# Films that contain tin: ionisation energy, electron affinity and band gap

This entry collects ionisation energy, electron affinity and band gap for 7 films that contain tin. None of the values is measured: I calculated all of them in GPAW with HSE06@PBE. The structures used here had been relaxed beforehand with PBEsol, not with the method of the calculations themselves.

| crystal | crystal structure | film | ionisation energy (eV) | electron affinity (eV) | band gap (eV) |
|---|---|---|---|---|---|
| ZnSnO3(001) | C2/m | 11.8 Å | 9.142 | 5.899 | 3.24 |
| SnF2(111) | fluorite | 10.0 Å | 6.471 | 2.329 | 4.14 |
| Sn3N4(0001) | P6_3/m | 6.9 Å | 6.002 | 5.201 | 0.80 |
| SnSiO4(100) | I-4 | 7.9 Å | 9.761 | 4.921 | 4.84 |
| ZrPdSn(110) | half-Heusler | 4.5 Å | 4.203 | 3.486 | 0.72 |
| SrMoSnO6(11-20) | P312 | 8.0 Å | 8.416 | 5.042 | 3.37 |
| PbSnS2(10-10) | R-3m | 4.8 Å | 5.204 | 3.778 | 1.43 |

Where one crystal has a higher ionisation energy than another, its band gap is usually larger too. ZnSnO3(001) has a higher ionisation energy than SnF2(111) (9.142 eV against 6.471 eV), yet its band gap is smaller: 3.24 eV against 4.14 eV. Among the crystals that contain oxygen, 3 in all, the band gap averages 3.82 eV. The remaining crystals average 1.77 eV.